The distance to the site's neighbours and change in volume per atom of point defects in crystals that contain silicon

For 11 point defects in crystals that contain silicon, the table gives the distance to the site's neighbours and change in volume per atom. The values come from calculations with r2SCAN, carried out in GPAW.

```
crystal,crystal structure,defect,mean distance to neighbours (Å),change in volume (%)
SiGe,zinc blende,"P-doped, cell of 32 atoms",2.3493,-1.13
SiGe2Sn,P-4m2,12.5% Ga,2.4517,-1.40
ZrHfCo4Si4,P4/mmm,12.5% Ge,2.2993,0.98
Si3Ge5,P3m1,20% Al,2.5017,0.97
Mg4Si2GeSnN8,P1,"Sb-doped, cell of 32 atoms",2.0735,3.95
Si2Ge3Sn,Pmn2_1,"Al-doped, cell of 24 atoms",2.4669,0.88
Si4Ge3Sn,P3m1,25% Al,2.4779,3.37
Si4Ge,R3m,"As-doped, cell of 30 atoms",2.4249,-0.34
LiAlSi,P4/nmm,25% Cd,2.8901,2.46
Si,C2/m,12.5% Ga,2.5099,2.39
HfSiC2,R3m,"Ga-doped, cell of 28 atoms",2.1553,1.27
```

Sorting the crystals by distance to the site's neighbours leaves their changes in volume per atom without a recognizable pattern. SiGe2Sn with 12.5% Ga and Al-doped Si2Ge3Sn match closely in distance to the site's neighbours, at 2.4517 Å and 2.4669 Å respectively. Their changes in volume per atom, -1.40 % and 0.88 %, do not. The change in volume per atom ranges from -1.40 % for SiGe2Sn with 12.5% Ga to 3.95 % for Sb-doped Mg4Si2GeSnN8.